**Table of mean nearest-neighbour distance, maximum atomic spin moment and ionisation energy for single layers that contain chlorine**

The table lists 6 single layers that contain chlorine. For each, it gives the mean nearest-neighbour distance, maximum atomic spin moment and ionisation energy. All values were calculated with r2SCAN in GPAW.

```
crystal  mean nearest-neighbour distance (Å)  max. spin moment of an atom (μB)  ionisation energy (eV)
FeCl3                                   2.39                              3.95                     7.9
VCrCl6                                  2.36                              2.79                     6.8
CoCl2                                   2.44                              2.56                     6.8
VCl3                                    2.38                              1.83                     6.6
MnCl2                                   2.54                              4.44                     6.8
VClO                                    2.11                              1.83                     5.8
```

Compare the maximum atomic spin moment with the ionisation energy. Crystals with a larger maximum atomic spin moment mostly have a higher ionisation energy too. This is a tendency, not a rule. MnCl2 and FeCl3 break this trend. MnCl2 has the larger maximum atomic spin moment of the two, 4.44 μB against 3.95 μB. Yet its ionisation energy is lower: 6.8 eV against 7.9 eV. The mean maximum atomic spin moment is 2.15 μB for the 3 crystals that contain vanadium. It is 3.65 μB for the remaining ones.